Electron affinity and ionisation energy of films with (100) faces that contain fluorine

Listed here are 10 films with (100) faces that contain fluorine together with their electron affinity and ionisation energy, each obtained from an HSE06 calculation in VASP. Atomic positions and cells were taken from a prior relaxation with PBEsol.

| crystal | crystal structure | film | electron affinity (eV) | ionisation energy (eV) |
|---|---|---|---|---|
| KGaF4(100) | I-4m2 | 3.7 Å | 2.8 | 9.47 |
| CsHF2(100) | – | 9 Å, F at the surface | 0.9 | 9.05 |
| Cs3H3Br2F4(100) | – | 9 Å, Br at the surface | 1.8 | 7.13 |
| BaIF(100) | P4/nmm | 6.9 Å | 1.4 | 5.47 |
| LaTeF(100) | P4/nmm | 6.4 Å | 2.9 | 4.51 |
| Cs2IF(100) | P4/mbm | 4.4 Å | 0.9 | 4.21 |
| SrZnAsF(100) | – | 8 Å, As at the surface | 2.3 | 4.03 |
| BaZnAsF(100) | P4/nmm | 8.4 Å | 2.2 | 4.01 |
| BaCdAsF(100) | P4/nmm | 8.8 Å | 2.3 | 3.93 |
| Sr2Zn2BiAsF2(100) | – | 8 Å, Bi at the surface | 2.4 | 3.07 |

Separating out the 3 crystals that contain caesium gives a mean electron affinity of 1.2 eV for that group and 2.3 eV for the remainder. No consistent pattern links the electron affinity to the ionisation energy among these crystals.